Electron affinity and band gap in films with (010) faces

The table below lists the electron affinity and band gap of 9 films with (010) faces. I calculated all values with r2SCAN in VASP.

\begin{tabular}{lrrrr}
\hline
crystal & crystal structure & film & electron affinity (eV) & band gap (eV) \\
\hline
GaIn4Sb3As2(010) & Cm & 6.7 Å & 4.4 & 0.487 \\
Zn2CdHg3Te6(010) & Cm & 20.1 Å & 4.3 & 0.955 \\
AlGaIn2Sb4(010) & Cm & 9.1 Å & 3.9 & 0.990 \\
AlIn4Sb5(010) & Cm & 9.1 Å & 3.8 & 1.063 \\
SiGe(010) & Ama2 & 11.1 Å, H-capped & 3.6 & 1.339 \\
AlBN2(010) & Cm & 4.0 Å & 3.4 & 1.482 \\
HfTiS4(010) & Pc & 6.2 Å & 5.4 & 1.522 \\
ScAlN2(010) & Pna2\_1 & 6.8 Å & 1.8 & 2.952 \\
NaHO(010) & P2\_1/m & 5.1 Å & 1.4 & 3.077 \\
\hline
\end{tabular}

The band gap and the electron affinity largely move against each other: the larger the one, the smaller the other, as a rule. The tendency does not hold for HfTiS4(010) compared with AlGaIn2Sb4(010). Although the band gap of HfTiS4(010) is larger (1.522 eV against 0.990 eV), its electron affinity, 5.4 eV, is larger than the 3.9 eV of AlGaIn2Sb4(010).

The 3 crystals that contain indium average 0.847 eV in band gap. The remaining ones average 1.888 eV. If I sort the table by band gap, NaHO(010) comes out on top at 3.077 eV and GaIn4Sb3As2(010) at the bottom at 0.487 eV.